### Calculated values of formation energy and net spin moment per atom for crystals that contain boron

For 10 crystals that contain boron, the formation energy and net spin moment per atom were calculated with PBE+U, using VASP. The results are collected in the following table. The mean atomic mass was not a result of the calculations. It followed directly from the formula.

```
crystal	structure	mean atomic mass (u)	formation energy (eV/atom)	net moment per atom (μB)
Eu3Pt7B2	R-3m	153.6	-0.80	1.76
GdBN2	R-3c	49.0	-1.57	0.00
FeAgBO3	P-1	37.1	-1.75	0.00
Tl2Co2B2O7	P-31c	50.8	-1.82	0.00
Mn2CoB2O6	Pnnm	26.0	-2.31	0.00
LuFe4B3O10	Cm	32.8	-2.45	0.00
Sr3Mn3B2O12	P-62m	32.1	-2.52	0.45
K2V2B2O7	P-31c	24.1	-2.54	0.00
CaVBO4	Ccc2	23.7	-2.90	0.29
GdBO3	C2/c	43.2	-3.50	1.40
```

Among the crystals of the table, Eu3Pt7B2 had the highest formation energy, at -0.80 eV/atom, and GdBO3 the lowest, at -3.50 eV/atom. In most cases, a crystal with a higher mean atomic mass than another also had a higher formation energy. An exception was found in GdBO3 and Mn2CoB2O6. Although the mean atomic mass was higher for GdBO3 (43.2 u) than for Mn2CoB2O6 (26.0 u), the formation energy of GdBO3 was lower: -3.50 eV/atom against -2.31 eV/atom.